Below you will find 9 films that contain cobalt. Their work function, mean nearest-neighbour distance and density of states near the Fermi level were computed with PBE in SIESTA 5.4.2.

```
crystal	crystal structure	film	work function (eV)	mean nearest-neighbour distance (Å)	DOS within 0.2 eV of the Fermi level (states/eV per atom)
Cr3Co5W2(110)	–	9 Å, W at the surface	4.29	2.459	1.2
Co3Pt2Si(110)	–	11 Å, Si at the surface	4.32	2.545	1.4
AlGaCo2(110)	–	8 Å, Ga at the surface	4.64	2.441	0.8
CoNiSi4(100)	C2/m	12.3 Å	4.82	2.313	0.3
AlCo3Pt2(110)	–	11 Å, Al at the surface	4.33	2.595	1.5
AlCo(110)	CsCl type	8.0 Å	4.67	2.445	0.7
CoCu2(001)	I4/mmm	16.5 Å	4.48	2.494	0.8
ZrCo2Si2(100)	I4/mmm	9.3 Å	4.25	2.361	0.9
Fe2CoNi(110)	P4/mmm	4.1 Å	4.42	2.372	0.7
```

The density of states near the Fermi level ranges from 0.3 states/eV per atom for CoNiSi4(100) up to 1.5 states/eV per atom for AlCo3Pt2(110). Crystals with a higher density of states near the Fermi level tend to have a smaller work function, though not in every case. The tendency does not hold for AlCo3Pt2(110) and ZrCo2Si2(100). The density of states near the Fermi level of AlCo3Pt2(110) is 1.5 states/eV per atom and that of ZrCo2Si2(100) is 0.9 states/eV per atom, but the work function of AlCo3Pt2(110) (4.33 eV) is larger than that of ZrCo2Si2(100) (4.25 eV).